## Computed density, mean nearest-neighbour distance and lattice parameter c across crystals of space group C2/c that contain gold

The table below lists the density, mean nearest-neighbour distance and lattice parameter c of 6 crystals of space group C2/c that contain gold, all calculated with PET-OMat-S in UPET.

```
crystal   density (g/cm³)  mean nearest-neighbour distance (Å)  c (Å)
AuPt2                19.9                               2.8098   4.86
AgAuPt               16.3                               2.8333   4.98
Ag2Au                12.8                               2.9241   5.08
In2AuSb2              8.6                               2.9030   6.61
AuSn2Sb2              8.6                               2.8823   6.81
In2AuSn2              8.5                               2.8947   6.64
```

The lattice parameter c ranges from 4.86 Å for AuPt2 up to 6.81 Å for AuSn2Sb2. On the whole, the lattice parameter c falls as the density rises: where the density is higher, the lattice parameter c is usually smaller. Not every pair follows the trend. Compare AuSn2Sb2 and In2AuSn2: the density is 8.6 g/cm³ for AuSn2Sb2 and 8.5 g/cm³ for In2AuSn2, while the lattice parameter c is 6.81 Å and 6.64 Å, so here the lattice parameter c is larger for the crystal whose density is higher.